The following table collects density, formation energy and volume per atom for 11 crystals of space group Ima2. These are calculated values, obtained with r2SCAN using the unnamed plane-wave code. The mean atomic mass in the table is not a result of the calculations. It follows directly from the formula. Whether all of these crystals can be made is a question that calculations of this kind leave open, and some of them exist only on paper.

| crystal | density (g/cm³) | formation energy (eV/atom) | volume per atom (Å³) | mean atomic mass (u) |
|---|---|---|---|---|
| GaInTeSe | 5.67 | -0.463 | 28.6 | 98 |
| AlCuSn | 6.71 | 0.057 | 17.3 | 70 |
| ZnCd3SeS3 | 4.87 | -0.831 | 24.6 | 72 |
| YInTeSe | 5.63 | -1.107 | 30.2 | 103 |
| PbSeS | 6.89 | -0.407 | 25.6 | 106 |
| ZnGeN2 | 5.14 | 0.134 | 13.4 | 42 |
| Al2PN | 2.74 | -0.833 | 15.0 | 25 |
| CoSnPb | 11.01 | 0.277 | 19.3 | 128 |
| HfNbSi | 9.58 | -0.719 | 17.3 | 100 |
| Ga2SbP | 4.98 | -0.295 | 24.4 | 73 |
| InCuSe2 | 5.68 | -0.527 | 24.6 | 84 |

Among the crystals in the table, CoSnPb has the highest density (11.01 g/cm³), and Al2PN has the lowest density (2.74 g/cm³). If we compare the mean atomic mass with the density, we see a general tendency for a higher mean atomic mass to come with a higher density. YInTeSe and AlCuSn are one example that goes against this tendency. YInTeSe has the higher mean atomic mass (103 u against 70 u), but its density is lower: 5.63 g/cm³ against 6.71 g/cm³. Although the atoms of YInTeSe are heavier, it is the less dense of the two. They take up more room, 30.2 Å³ per atom against 17.3 Å³ for AlCuSn, and since density is the mean atomic mass divided by the volume per atom, this explains the difference.